## Crystals with the Heusler structure that contain antimony: minimum optical phonon frequency and lattice parameter a

I calculated the minimum optical phonon frequency and lattice parameter a of 7 crystals with the Heusler structure that contain antimony with PBEsol, using VASP 6.6.1, and collected the results in the table below.

| crystal | min. optical phonon at Γ (cm⁻¹) | a (Å) |
|---|---|---|
| MnNi2Sb | 132 | 5.9690 |
| MnPd2Sb | 99 | 6.3661 |
| LuPd2Sb | 84 | 6.6476 |
| Li2CdSb | 80 | 6.6992 |
| Ca2AgSb | 64 | 7.4397 |
| Li2TlSb | 51 | 6.9466 |
| CsK2Sb | 50 | 8.5540 |

Most crystals with a higher minimum optical phonon frequency come out with a smaller lattice parameter a. Against this tendency, the lattice parameter a of Ca2AgSb (7.4397 Å) is larger than that of Li2TlSb (6.9466 Å), although Ca2AgSb has a higher minimum optical phonon frequency (64 cm⁻¹ against 51 cm⁻¹). Of all the crystals here, MnNi2Sb has the highest minimum optical phonon frequency (132 cm⁻¹) and CsK2Sb the lowest minimum optical phonon frequency (50 cm⁻¹). The minimum optical phonon frequency hardly differs between Li2TlSb and CsK2Sb, at 51 cm⁻¹ and 50 cm⁻¹, yet the lattice parameter a is 6.9466 Å for Li2TlSb and 8.5540 Å for CsK2Sb.